Computed band gaps, crystals of space group F-43m that contain oxygen

Entries: 16 crystals of space group F-43m that contain oxygen. Columns: band gaps, as calculated with PBEsol in SIESTA. Relaxation was done separately, with PBE, ahead of these calculations. The mean atomic mass is not a calculated result. It follows from the formula.

| crystal | band gap (eV) | mean atomic mass (u) |
|---|---|---|
| FeNi4GeO8 | 0.00 | 35.1 |
| CaZrNbPbO6 | 0.00 | 52.7 |
| Al4CdCuO8 | 0.00 | 29.4 |
| BaSrTiRuO6 | 0.00 | 47.0 |
| Al4CdSnO8 | 0.91 | 33.4 |
| K2MgPbO4 | 1.11 | 46.7 |
| LiLaHfTiO6 | 2.28 | 46.8 |
| BaSrHfTiO6 | 2.34 | 54.7 |
| K2MgGeO4 | 2.38 | 29.9 |
| CaZrTiPbO6 | 2.40 | 48.2 |
| CaZrHfPbO6 | 2.89 | 61.3 |
| CaZrSnPbO6 | 3.04 | 55.3 |
| ZnAl4CdO8 | 3.08 | 29.6 |
| MgAl4CdO8 | 3.43 | 26.6 |
| HfGeO4 | 4.79 | 52.5 |
| HfSiO4 | 5.23 | 45.1 |

In this set, the mean atomic mass does not follow the band gap in any clear way. The mean band gap is 3.51 eV among the 5 crystals that contain hafnium and 1.49 eV among the rest.

Calculated with PBEsol, band gaps usually come out smaller than measured. Some of these crystals exist only on paper, and the calculations do not tell which of them can be made.